## Crystals of space group I2_12_12_1 compared by band gaps

Take 6 crystals of space group I2_12_12_1. Their band gaps, as listed below, were obtained from r2SCAN calculations in VASP. The geometries were fixed in advance. They had been relaxed with PBEsol. One column is different. The mean atomic mass comes from the formula, not from the calculations.

| crystal | mean atomic mass (u) | band gap (eV) |
|---|---|---|
| MgZnSiO4 | 26 | 4.124 |
| ZnCdSiO4 | 39 | 2.698 |
| AlCuTeS | 63 | 1.140 |
| GaAgTeSe | 96 | 0.736 |
| AlGaBiAs | 95 | 0.281 |
| LaTiSe2N | 72 | 0.000 |

The band gap and the mean atomic mass tend to go opposite ways. A larger band gap usually comes with a lower mean atomic mass. There can be exceptions. Compare GaAgTeSe with LaTiSe2N. The band gap is 0.736 eV for GaAgTeSe and 0.000 eV for LaTiSe2N. The mean atomic mass is 96 u for GaAgTeSe and 72 u for LaTiSe2N. So here the trend breaks, since the mean atomic mass of GaAgTeSe is higher. MgZnSiO4 has the largest band gap here, 4.124 eV. LaTiSe2N has the smallest, 0.000 eV.